Comparing minimum direct gaps among crystals of three elements

For 12 crystals of three elements, we collect here the minimum direct gaps as calculated with LDA using Quantum ESPRESSO 7.5. The geometries were taken from an earlier relaxation carried out with rev-vdW-DF2. Note on the columns: the mean atomic mass is derived from the formula, not from the calculations.

```
crystal,minimum direct gap (eV),mean atomic mass (u)
SrGeCl4 (P4/nmm),3.024,50.3
B2SeC (R3m),2.778,28.2
ZnSnO2 (P4mm),1.891,54.0
GePbS2 (Pmc2_1),1.145,86.0
Ge3SnS4 (Pm),1.101,58.1
Ge4Se3S (Pm),0.911,69.9
PdPtS4 (P2_1/c),0.899,71.6
SeSI4 (Cmmm),0.676,103.1
GeBi2Te4 (R-3m),0.461,143.0
HfPtSe4 (P2_1/m),0.451,114.9
TiPtS4 (P2/m),0.413,61.9
Pb2SeS (P4/mmm),0.175,131.4
```

Broadly, crystals with a larger minimum direct gap tend to have a lower mean atomic mass. Not every crystal follows this pattern. Compare GePbS2 and TiPtS4, whose minimum direct gap values are 1.145 eV and 0.413 eV, respectively. Although the minimum direct gap of GePbS2 is larger, its mean atomic mass (86.0 u) is higher than that of TiPtS4 (61.9 u). The largest minimum direct gap in the table belongs to SrGeCl4 (3.024 eV), and the smallest to Pb2SeS (0.175 eV).